Here you find calculated change in volume per atom and distance to the site's neighbours for 13 point defects in crystals that contain rhodium. The method is PBEsol, and the program is GPAW.

```
crystal,crystal structure,defect,change in volume (%),mean distance to neighbours (Å)
CoRh2O4,spinel,"Sb-doped, cell of 28 atoms",4.25,2.13
Al6CoRhRu4,P4mm,8.33% Ga,0.16,2.73
Rh4SbAs,R-3m,25% P,-1.06,2.42
LaRh2B2C,I4/mmm,"Lu-doped, cell of 30 atoms",-1.47,2.59
CuRhO2,R-3m,"Pb-doped, cell of 28 atoms",4.95,2.35
Ti2Rh,I4/mcm,25% Ag,1.60,2.69
Al5Rh2Ru3,C2/m,20% Sn,4.86,2.63
YRh2,cubic Laves,12.5% La,0.88,3.16
LiAl2Rh,Heusler,"Cd-doped, cell of 32 atoms",1.37,2.66
Al3Rh,Cu3Au type,"Au-doped, cell of 32 atoms",1.51,2.79
Rh3Ru7,P-6m2,11.1% Pt,0.34,2.71
Li2ZrRh4Bi,R-3m,25% Ag,5.51,2.98
Cu4AgRh3,P3m1,25% Mn,-1.43,2.58
```

Of all crystals in the table, YRh2 with 12.5% La has the largest distance to the site's neighbours (3.16 Å). Sb-doped CoRh2O4 has the smallest distance to the site's neighbours (2.13 Å). Distance to the site's neighbours and change in volume per atom seem unrelated in this set of crystals. Neither follows the other in a clear way. The distance to the site's neighbours of Al5Rh2Ru3 with 20% Sn is 2.63 Å. That of Cd-doped LiAl2Rh is 2.66 Å, almost the same. Still, their change in volume per atom values differ clearly: 4.86 % and 1.37 %.